A look at crystals of two elements through their volume per atom and density

Here are 7 crystals of two elements, each with its volume per atom and density as calculated by HSE06. The calculations were run in VASP.

```
crystal    structure  volume per atom (Å³)  density (g/cm³)
BAs      zinc blende                 13.57             5.25
TiAl       CsCl type                 15.92             3.90
PtSe     zinc blende                 22.23            10.24
BeSe     zinc blende                 17.02             4.29
PbS        CsCl type                 23.43             8.48
HfS2       CdI2 type                 23.16             5.80
InP        rock salt                 20.62             5.87
```

The density and the volume per atom are broadly linked, in that crystals with a higher density mostly show a larger volume per atom. One exception is BAs. Its density of 5.25 g/cm³ is higher than the 3.90 g/cm³ of TiAl, but its volume per atom, at 13.57 Å³, is smaller than that of TiAl, at 15.92 Å³.

The density of a crystal is the mean atomic mass divided by the volume per atom. With the mass in u and the volume in Å³, multiplying the result by 1.6605 gives the density in g/cm³. The highest density belongs to PtSe (10.24 g/cm³), while TiAl has the lowest (3.90 g/cm³).